# Density and mean nearest-neighbour distance in a set of crystals that contain platinum

The following table holds calculated values. It gives the density and mean nearest-neighbour distance for 15 crystals that contain platinum. The calculations used PBE+D3(BJ) in the unnamed code. The formula of each crystal gives its mean atomic mass. No calculation is involved in that value.

```
crystal     structure  density (g/cm³)  mean atomic mass (u)  mean nearest-neighbour distance (Å)
PtSnTe4          P3m1            8.251                137.36                                2.838
Pt2TeSe3         P3m1           10.048                125.78                                2.569
PtWTe2S2        P-6m2            9.204                116.37                                2.582
Pt2TeSeS2        P3m1            9.131                110.14                                2.525
Pt2Se3S         P-3m1            9.542                109.86                                2.489
HfPtSe3S         P3m1            8.072                107.09                                2.550
Hf4PtSe8S2       P3m1            7.702                107.00                                2.613
PtSnSe4          P3m1            7.548                104.95                                2.623
PtSeS           P-3m1            9.137                102.04                                2.451
PtW2Se2S4          Cm            8.132                 94.33                                2.406
Pt2SeS3          P3m1            8.755                 94.22                                2.423
PtWS4            P2/m            7.678                 84.53                                2.402
HfPtS4           P2/m            6.999                 83.64                                2.445
PtSnSeS3         P3m1            6.383                 81.49                                2.512
PtSnS4           P3m1            5.954                 73.67                                2.484
```

Where the mean nearest-neighbour distance is larger, the mean atomic mass is usually higher too. Compare PtSnSe4 with Pt2TeSeS2. The mean nearest-neighbour distance is larger for PtSnSe4 (2.623 Å against 2.525 Å). The mean atomic mass is lower for PtSnSe4 (104.95 u against 110.14 u). This runs against the tendency. In the series PtSnS4 2.484 Å, PtSnSe4 2.623 Å, PtSnTe4 2.838 Å, one element is replaced by the next one down its group. The mean nearest-neighbour distance increases with each step.

These results say nothing about whether each crystal can be made. Some are known only from calculations.